**Volume per atom and density of crystals of the CsCl type**

We have now calculated the volume per atom and density for 9 crystals of the CsCl type, using r2SCAN in the unnamed plane-wave code, and the results are collected in the table. Unlike the other columns, the mean atomic mass comes straight from the formula rather than from the calculations.

\begin{tabular}{lrrr}
\hline
crystal & volume per atom (Å³) & mean atomic mass (u) & density (g/cm³) \\
\hline
FeSi & 10.1 & 41.97 & 6.87 \\
CuF & 10.3 & 41.27 & 6.67 \\
NaF & 10.9 & 20.99 & 3.20 \\
TiNi & 13.3 & 53.28 & 6.63 \\
ZrB & 13.9 & 51.02 & 6.11 \\
PdOs & 14.5 & 148.32 & 16.97 \\
PbO & 16.1 & 111.60 & 11.53 \\
CuI & 24.5 & 95.22 & 6.44 \\
BaRe & 25.4 & 161.77 & 10.57 \\
\hline
\end{tabular}

As a rough rule here, the higher the mean atomic mass, the larger the volume per atom. A case that breaks the pattern is FeSi next to NaF. Its mean atomic mass is higher, 41.97 u compared with 20.99 u, and still its volume per atom is smaller, 10.1 Å³ compared with 10.9 Å³. A further exception is PdOs compared with CuI. Although the mean atomic mass of PdOs is higher (148.32 u versus 95.22 u), its volume per atom is smaller (14.5 Å³ versus 24.5 Å³).